A computational survey of mean nearest-neighbour distance and density in crystals of three elements

For 9 crystals of three elements, the mean nearest-neighbour distance and density given below were computed with VASP at the r2SCAN level. The mean atomic mass is fixed by the chemical formula and therefore does not depend on the calculations.

```
crystal   structure  mean nearest-neighbour distance (Å)  mean atomic mass (u)  density (g/cm³)
Al2GaN3        Imm2                                1.896                 27.62             4.27
Ga3BAs4        P3m1                                2.311                 64.96             5.26
MgHgBi       P4/nmm                                3.063                144.62             9.13
GaAsO4       P3_121                                1.716                 34.77             4.18
WSnSe4         Imma                                2.567                103.07             6.52
Ni3SiSn3         Cm                                2.499                 80.04             8.10
SiGeO4       P2_1/c                                1.783                 27.45             5.33
GaIn4N5         R3m                                2.096                 59.90             6.72
YScO3           R3c                                2.105                 36.37             4.68
```

A higher density is, for the most part, accompanied by a larger mean nearest-neighbour distance. A counterexample is given by SiGeO4 and YScO3. With a density of 5.33 g/cm³, SiGeO4 exceeds YScO3 (4.68 g/cm³) in this respect, but its mean nearest-neighbour distance, 1.783 Å, is smaller than the 2.105 Å found for YScO3. Of all entries, MgHgBi shows the highest density, 9.13 g/cm³, whereas the density of GaAsO4, 4.18 g/cm³, is the lowest. For the 3 entries that contain oxygen, the mean density amounts to 4.73 g/cm³, as against 6.67 g/cm³ for the rest.